In this section we look at 6 crystals with the zinc-blende structure that contain selenium, whose lattice parameter a and band gap were calculated with PBEsol in the unnamed plane-wave code and are given in the table below. The mean atomic mass in the table is not a result of the calculations but follows directly from the formula.

| crystal | a (Å) | band gap (eV) | mean atomic mass (u) |
|---|---|---|---|
| ZnSe | 5.63 | 1.23 | 72.18 |
| CdSe | 6.08 | 0.48 | 95.69 |
| MgSe | 5.94 | 2.52 | 51.64 |
| BeSe | 5.13 | 2.47 | 43.99 |
| HgSe | 6.13 | 0.00 | 139.78 |
| PbSe | 6.79 | 0.53 | 143.09 |

The lattice parameter a is largest for PbSe, where it reaches 6.79 Å, and smallest for BeSe, where it comes to 5.13 Å. We can see a general tendency here: where the mean atomic mass is higher, the lattice parameter a is mostly larger as well. ZnSe is one case that doesn't fit. Its mean atomic mass of 72.18 u is higher than the 51.64 u of MgSe. Its lattice parameter a of 5.63 Å is smaller than the 5.94 Å of MgSe.